### Crystals of space group I-4m2 that contain sulfur and their Young's modulus and lattice parameter a

We calculated the Young's modulus and lattice parameter a of 7 crystals of space group I-4m2 that contain sulfur with LDA, using CP2K 2026.2, and the results are listed below.

| crystal | Young's modulus (GPa) | a (Å) |
|---|---|---|
| Mg3SeS2 | 52 | 4.060 |
| Cd3SeS2 | 48 | 4.161 |
| Hg5Se2S3 | 42 | 4.202 |
| Cd5Se2S3 | 48 | 4.174 |
| Zn5TeSe2S2 | 83 | 3.950 |
| Zn2CdSeS2 | 74 | 3.916 |
| Ga2CuPS2 | 115 | 3.739 |

Ga2CuPS2 comes out on top in Young's modulus, at 115 GPa, while Hg5Se2S3 sits at the bottom with 42 GPa. On the whole, a higher Young's modulus goes with a smaller lattice parameter a in this table. Expect some exceptions. An example that breaks the pattern: Zn5TeSe2S2 (Young's modulus 83 GPa, lattice parameter a 3.950 Å) and Zn2CdSeS2 (Young's modulus 74 GPa, lattice parameter a 3.916 Å). Although the Young's modulus of Zn5TeSe2S2 is higher, its lattice parameter a is larger.